Table of elastic constant C12, Young's modulus and longitudinal speed of sound for crystals that contain zinc

Below are the elastic constant C12, Young's modulus and longitudinal speed of sound of 14 crystals that contain zinc. All values come from calculations with PBE in VASP.

```
crystal     structure  C12 (GPa)  Young's modulus (GPa)  longitudinal speed of sound (km/s)
ZnFeCo2        P4/mmm      139.6                  186.5                                 5.5
ScZnInO4          R3m      139.4                  138.6                                 6.3
MgZn4O5          R-3m      115.3                  178.0                                 6.5
MgZnSiSnO6         R3      101.2                  152.2                                 5.9
Zn2CdO3          P3m1       83.1                   81.0                                 5.1
ZnF2           rutile       82.2                   92.2                                 5.6
ZnBeS2          I-42d       59.9                  117.5                                 6.5
Ti2Zn          I4/mmm       50.3                  126.0                                 5.7
MgZn2Cd2S5        R3m       45.6                   58.1                                 4.7
ZnCd3SeS3        P3m1       43.4                   50.5                                 4.1
Zn4CdTe2S3        R3m       38.3                   60.4                                 4.2
ZnCd2Te2S        P3m1       34.6                   30.5                                 3.2
MgZnCd2Te4        I-4       30.6                   39.1                                 3.4
BaZnAsF        P4/nmm       23.2                   61.2                                 3.8
```

Among the crystals, 3 contain tellurium. Their mean longitudinal speed of sound is 3.6 km/s, while the other crystals have a mean of 5.4 km/s. As a tendency, a higher Young's modulus goes with a higher longitudinal speed of sound. A few crystals may depart from it. Not every pair follows the tendency. ZnFeCo2 has the higher Young's modulus (186.5 GPa, compared with 117.5 GPa for ZnBeS2), yet its longitudinal speed of sound is lower (5.5 km/s, compared with 6.5 km/s).